Effective hole mass and formation energy of crystals of four elements

The table below lists the effective hole mass and formation energy of 10 crystals of four elements, calculated with PBEsol in GPAW. Mean atomic masses were taken from the formulas, not from the calculations.

| crystal | structure | hole mass (mₑ) | formation energy (eV/atom) | mean atomic mass (u) |
|---|---|---|---|---|
| Hf2TiSiO8 | Imm2 | 1.785 | −3.117 | 46.74 |
| Sr2HfTiO6 | Amm2 | 1.377 | −3.289 | 49.76 |
| TiCdB2O6 | R-3 | 1.073 | −2.403 | 27.79 |
| Al3InB2N6 | P1 | 0.924 | −0.987 | 25.12 |
| ScPb2SbO6 | P4/mmm | 0.576 | −1.873 | 67.71 |
| Mg3PbSe2S2 | Cmmm | 0.487 | −1.078 | 62.77 |
| Mg2Cd2SeS3 | P3m1 | 0.465 | −0.979 | 56.07 |
| Al5InAs3P3 | P1 | 0.268 | −0.451 | 47.28 |
| Cs2Sn2Br3Cl3 | P4mm | 0.148 | −1.418 | 84.93 |
| AlGaInAs3 | Pc | 0.088 | −0.300 | 72.72 |

AlGaInAs3 has the highest formation energy, −0.300 eV/atom, and Sr2HfTiO6 the lowest, −3.289 eV/atom. There is a clear tendency in the table. Crystals whose formation energy is higher usually have an effective hole mass that is smaller. An exception is Al3InB2N6: its formation energy is higher than that of Cs2Sn2Br3Cl3 (−0.987 eV/atom against −1.418 eV/atom), yet its effective hole mass is larger (0.924 mₑ against 0.148 mₑ). Mean formation energy: −2.936 eV/atom for the 3 crystals that contain titanium, −1.012 eV/atom for all others.